**Computed surface energy and mean nearest-neighbour distance for films that contain gallium**

Listed below are the surface energy and mean nearest-neighbour distance of 11 films that contain gallium. All values are calculated, with PET-OMat-S as the method and UPET 0.3.1 as the program.

```
crystal	crystal structure	film	surface energy (J/m²)	mean nearest-neighbour distance (Å)
Al2GaAsN2(100)	I-4m2	5.1 Å	1.01	1.982
Al3Ga2As3P2(100)	Imm2	6.0 Å	0.75	2.397
GaNi2Sb(100)	Pmn2_1	7.3 Å	1.01	2.445
Ga2BiAs(11-20)	R3m	8.5 Å	0.31	2.563
Ga2AsP(110)	I-42d	13.7 Å	0.63	2.399
GaN(110)	zinc blende	11.1 Å	1.74	1.934
GaIn2Sb3(11-20)	P3m1	9.0 Å	0.35	2.774
Al2GaIn2Sb5(11-20)	R3m	4.5 Å	0.36	2.704
LaGaO3(11-20)	R-3c	11.2 Å	0.86	2.049
GaInAsP(11-20)	P3m1	8.1 Å	0.48	2.439
GaBP2(11-20)	R3m	7.1 Å	0.61	2.048
```

A larger mean nearest-neighbour distance is, for the most part, accompanied by a lower surface energy. This does not hold for GaNi2Sb(100) and GaBP2(11-20). The mean nearest-neighbour distance is 2.445 Å for GaNi2Sb(100) and 2.048 Å for GaBP2(11-20), while the surface energy is 1.01 J/m² and 0.61 J/m², so the surface energy of GaNi2Sb(100) is higher. Among all entries, the mean nearest-neighbour distance is largest for GaIn2Sb3(11-20), with 2.774 Å, and smallest for GaN(110), with 1.934 Å.